### Crystals of space group P3m1 that contain tin: computed density and lattice parameter a

For 12 crystals of space group P3m1 that contain tin we compute the density and lattice parameter a with WC in SIESTA. The table gives the values. We compute the mean atomic mass from the formula rather than from the simulations.

```
crystal      density (g/cm³)  a (Å)  mean atomic mass (u)
NiCuSn                 8.230   3.64                 80.32
Cu7Ag2Sn2Sb            9.267   4.42                 84.98
TaSiSnC                8.471   3.16                 84.94
InCu7Ag2Sn2            9.385   4.38                 84.40
SiSnPb2                6.795   4.57                140.30
Cu7Ag2Sn2Bi            9.810   4.44                 92.25
MgSnN2                 4.913   3.45                 42.76
Si7Sn                  2.994   3.93                 39.41
Si6GeSn                3.350   3.96                 44.98
MgCd3Sn2O6             5.833   3.56                 57.91
GeSn                   5.414   4.35                 95.67
Si2GeSn                4.215   4.07                 61.88
```

In most cases a larger lattice parameter a comes with a higher mean atomic mass. A comparison of Si6GeSn and TaSiSnC runs against this tendency. Si6GeSn has the larger lattice parameter a of the two (3.96 Å against 3.16 Å), while its mean atomic mass (44.98 u) is lower than that of TaSiSnC (84.94 u). Averaging over the 3 crystals that contain silver, we obtain a lattice parameter a of 4.41 Å. The remaining crystals average 3.85 Å.